The table below lists the gap between filled and empty levels and maximum shift of a host atom of 10 point defects in crystals that contain silicon, all of which were calculated with PBEsol in VASP 6.6.1.

| crystal | crystal structure | defect | gap between filled and empty levels (eV) | max. shift of a host atom (Å) |
|---|---|---|---|---|
| SrSi2 | P4_132 | B interstitial, cell of 25 atoms | 0.00 | 0.68 |
| Si7SnC8 | Pm | Li interstitial, cell of 33 atoms | 0.00 | 0.08 |
| Si7GeSn2 | Imm2 | Si vacancy (site 3 of 7), cell of 29 atoms | 0.00 | 0.45 |
| CaLi2SiO4 | I-42m | Ca vacancy, cell of 31 atoms | 0.00 | 0.16 |
| Zn4SiSnO8 | I-4 | H interstitial, cell of 29 atoms | 0.00 | 0.25 |
| Ru4Si3Ge | R3 | Ge-on-Si antisite, cell of 32 atoms | 0.19 | 0.05 |
| SiC | R3m | Si vacancy (site 1 of 5), cell of 39 atoms | 0.48 | 0.32 |
| GeSiC2 | P3m1 | C-on-Si antisite (site 2 of 2), cell of 32 atoms | 1.10 | 0.22 |
| Hf4Si2GeSnO16 | P-4m2 | Si-on-Hf antisite (site 3 of 3), cell of 24 atoms | 2.06 | 0.26 |
| CdSi2SnO6 | C2/c | Si-on-Cd antisite, cell of 40 atoms | 2.10 | 0.40 |

For the 4 crystals that contain oxygen, the mean gap between filled and empty levels is 1.04 eV, and for all other crystals in the table it is 0.30 eV. No evident connection between the gap between filled and empty levels and the maximum shift of a host atom can be read from the table.